We calculate the outward shift of the neighbours, defect formation energy and maximum shift of a host atom of 7 titanium vacancies in crystals that contain sulfur with r2SCAN+D3(BJ), using VASP 6.6.1, and collect the results in the table below.

```
crystal,crystal structure,defect,mean outward shift of neighbours (Å),defect formation energy (eV),max. shift of a host atom (Å)
TiSnTe2S2,P3m1,"Ti vacancy, cell of 23 atoms",0.0,4.36,0.4
TiS2,CdI2 type,"Ti vacancy, cell of 26 atoms",0.1,2.98,0.7
Ti2SnS6,P-31m,"Ti vacancy, cell of 26 atoms",0.0,5.71,0.8
TiMoSeS3,P3m1,"Ti vacancy, cell of 23 atoms",-0.2,5.68,0.9
TiSnSeS3,P3m1,"Ti vacancy (next to 3 S and 3 Se), cell of 35 atoms",-0.2,5.70,1.0
TiWSe2S2,P-6m2,"Ti vacancy, cell of 23 atoms",0.0,4.71,1.0
TiMoS4,P-6m2,"Ti vacancy, cell of 23 atoms",0.0,4.62,1.0
```

Of all entries, the Ti vacancy in Ti2SnS6 shows the highest defect formation energy (5.71 eV) and the Ti vacancy in TiS2 the lowest (2.98 eV). The defect formation energy and the outward shift of the neighbours mostly move in opposite directions: where the defect formation energy is higher, the outward shift of the neighbours is usually smaller. The Ti vacancy in Ti2SnS6 does not fit this tendency: its defect formation energy is higher than that of the Ti vacancy in TiMoSeS3 (5.71 eV against 5.68 eV), yet its outward shift of the neighbours is larger, 0.0 Å against −0.2 Å. The 3 crystals that contain selenium have a mean defect formation energy of 5.36 eV. The others average 4.42 eV.

Each defect carries no charge. Atoms that enter or leave the crystal come from or go to the pure elements.